### Change in volume per atom and distance to the site's neighbours across point defects in crystals that contain sulfur

Here we give the change in volume per atom and distance to the site's neighbours for 15 point defects in crystals that contain sulfur. These are calculated values, obtained with PBE+D3(BJ) in Quantum ESPRESSO.

| crystal | crystal structure | defect | change in volume (%) | mean distance to neighbours (Å) |
|---|---|---|---|---|
| Bi4SeS | P-3m1 | Cl-doped, cell of 36 atoms | 1.764 | 3.01 |
| SnSeS | P6_3mc | 25% Sb, +1.6% biaxial strain in the (0001) plane | 0.225 | 2.80 |
| Hg4TeSe2S | Amm2 | 25% Cu | −9.337 | 2.45 |
| BeGeS3 | R3m | B-doped, cell of 35 atoms | 0.514 | 2.64 |
| Bi3Te2S | P-3m1 | 16.7% B | −1.148 | 2.48 |
| SbSBr | Pnma | As-doped, cell of 24 atoms | 0.578 | 2.73 |
| Sb4SeS5 | Cm | Pb-doped, cell of 30 atoms | −0.057 | 2.93 |
| Ga4Te2SeS | P3m1 | Sb-doped, cell of 32 atoms | 1.227 | 2.62 |
| Sn4Te2Se5S | P3m1 | 25% Bi | −0.002 | 3.00 |
| ZnS | P6_3mc | 25% Ga | 5.574 | 2.46 |
| In2SeS | P-6m2 | As-doped, cell of 32 atoms | 0.351 | 2.60 |
| GaIn3Se2S2 | P3m1 | 12.5% Cl, −3% biaxial strain in the (0001) plane | 0.324 | 2.59 |
| Sb2AsS2 | C2/m | Te-doped, cell of 30 atoms | 0.734 | 2.83 |
| In4Se3S | C2/m | 12.5% Pb | 2.368 | 2.84 |
| Ga3InSe2S2 | P3m1 | 25% Br | 0.424 | 2.76 |

Across the table, the change in volume per atom does not follow the distance to the site's neighbours in any obvious way. Hg4TeSe2S with 25% Cu and ZnS with 25% Ga have nearly the same distance to the site's neighbours (2.45 Å and 2.46 Å), but their change in volume per atom differs clearly: −9.337 % against 5.574 %.